**Results for point defects in crystals that contain nickel: density of states near the Fermi level and defect formation energy**

For 9 point defects in crystals that contain nickel, the density of states near the Fermi level and defect formation energy were calculated with PBE in VASP 6.6.1. The results are given below.

| crystal | crystal structure | defect | DOS within 0.4 eV of the Fermi level (states/eV per atom) | defect formation energy (eV) |
|---|---|---|---|---|
| Ni | I4/mmm | B interstitial, +1.5% biaxial strain in the (001) plane, cell of 28 atoms | 1.486 | 0.15 |
| Hf6NiSb2 | P-62m | Hf vacancy (14-fold site), cell of 26 atoms | 0.739 | 2.79 |
| NiSbTe4 | P2/m | Ni vacancy, cell of 23 atoms | 0.608 | 1.08 |
| Fe2CoNiB4 | Pm | Co vacancy, cell of 31 atoms | 0.573 | 1.86 |
| NiPdSi2 | P2_1/m | Ni-on-Si antisite (6-fold site), cell of 32 atoms | 0.391 | 1.42 |
| NiPtSi | P3m1 | Ni vacancy (13-fold site), cell of 23 atoms | 0.366 | 0.91 |
| Al3NiCuIr | P4mm | Al-on-Ir antisite, cell of 24 atoms | 0.291 | 2.28 |
| CoNiSi4 | P4/mmm | Si-on-Ni antisite, cell of 24 atoms | 0.262 | 2.96 |
| Co3NiSi8 | Pm-3m | Ni-on-Co antisite, cell of 24 atoms | 0.231 | 0.20 |

Across the table, the B interstitial in Ni is at the top end of the density of states near the Fermi level range with 1.486 states/eV per atom, and the Ni-on-Co antisite in Co3NiSi8 is at the bottom end with 0.231 states/eV per atom. The data give no clear connection between density of states near the Fermi level and defect formation energy. Averaged over the 4 crystals that contain silicon, the density of states near the Fermi level is 0.312 states/eV per atom. For the rest of the table the mean is 0.739 states/eV per atom. For the energies below, the defects are neutral and the pure elements serve as the source and sink of atoms.